## Bulk modulus, volume per atom and Poisson's ratio of crystals of space group P2_13 that contain silicon

The table below gives the bulk modulus, volume per atom and Poisson's ratio for 6 crystals of space group P2_13 that contain silicon. All numbers come from PET-OMat-S calculations run in UPET.

```
crystal  bulk modulus (GPa)  volume per atom (Å³)  Poisson's ratio
OsSi                 205.66                13.778             0.35
RuSi                 191.63                13.262             0.30
RhSi                 212.40                13.121             0.33
NiSi                 179.54                11.428             0.40
FeSi                 218.04                10.988             0.24
CoSi                 217.89                10.859             0.27
```

- When the bulk modulus is higher, the Poisson's ratio is usually lower.
- One exception can be seen when OsSi is compared with RuSi. OsSi has the higher bulk modulus, 205.66 GPa against 191.63 GPa. But its Poisson's ratio is higher, 0.35 against 0.30.
- Of all crystals in the table, NiSi has the highest Poisson's ratio, at 0.40. FeSi has the lowest Poisson's ratio, at 0.24.